# Heat capacity at 300 K, lattice parameter a, basal-plane thermal expansion coefficient at 300 K and elastic constant C12 of crystals of the NiAs type

The table holds 8 crystals of the NiAs type with their heat capacity at 300 K, lattice parameter a, basal-plane thermal expansion coefficient at 300 K and elastic constant C12, all calculated with PET-OMAD-S using UPET 0.3.1.

```
crystal  isobaric heat capacity at 300 K (J/(K·mol of atoms))   a (Å)  basal-plane thermal expansion coefficient at 300 K (×10⁻⁶/K)  C12 (GPa)
NiAs                                                     24.1  3.6071                                                         10.14     125.95
RhTe                                                     24.8  4.0290                                                         14.56     115.42
RhBi                                                     24.8  4.1063                                                         13.82     114.87
PdTe                                                     25.0  4.1745                                                         12.84     102.84
VP                                                       21.1  3.0800                                                         11.08      86.36
NiTe                                                     24.9  3.9916                                                         11.22      85.52
VAs                                                      22.9  3.2266                                                         15.30      75.16
AuSn                                                     25.2  4.3260                                                         12.19      69.93
```

The heat capacity at 300 K of AuSn, 25.2 J/(K·mol of atoms), is the highest heat capacity at 300 K here, while that of VP, 21.1 J/(K·mol of atoms), is the lowest heat capacity at 300 K. The lattice parameter a and the heat capacity at 300 K tend to rise together in this table, although a few rows break the pattern. I note RhBi as an exception. Against NiTe, it has the larger lattice parameter a (4.1063 Å against 3.9916 Å), while its heat capacity at 300 K is lower (24.8 J/(K·mol of atoms) against 24.9 J/(K·mol of atoms)). Mean heat capacity at 300 K: 24.9 J/(K·mol of atoms) over the 3 crystals that contain tellurium, 23.6 J/(K·mol of atoms) over all others.